Below are 8 sheets that contain gallium with their ionisation energy, minimum direct gap, layer spacing and electron affinity. All values were calculated in VASP at the r2SCAN+D3(BJ) level.

| crystal | form | ionisation energy (eV) | minimum direct gap (eV) | layer spacing (Å) | electron affinity (eV) |
|---|---|---|---|---|---|
| GaS | turned 180°, S over a hollow | 6.15 | 2.8 | 7.7793 | 3.70 |
| GaTeCl | 2 layers | 6.81 | 2.8 | 7.2747 | 4.19 |
| GaInS3 | 2 layers | 7.04 | 2.6 | 9.6551 | 4.54 |
| Ga3InSe4 | 2 layers | 5.82 | 1.8 | 8.1818 | 4.05 |
| Ga2Se5 | 2 layers | 5.53 | 1.8 | 6.2218 | 3.93 |
| GaSe | 4 layers | 5.48 | 1.7 | 8.0407 | 3.76 |
| GaIn5Se4S2 | 2 layers | 6.02 | 1.6 | 8.3462 | 4.48 |
| Ga2In4TeSe5 | 2 layers | 5.69 | 1.4 | 8.4292 | 4.37 |

GaInS3 has the largest layer spacing, at 9.6551 Å. Ga2Se5 has the smallest, at 6.2218 Å. Most crystals with a larger electron affinity have a larger layer spacing too, but the trend is not strict. The trend fails for GaTeCl and GaSe. Although the electron affinity of GaTeCl is larger (4.19 eV, against 3.76 eV), its layer spacing is smaller, at 7.2747 Å against 8.0407 Å. Split by whether they contain indium: 4 crystals do, with a mean layer spacing of 8.6531 Å, and the rest average 7.3291 Å.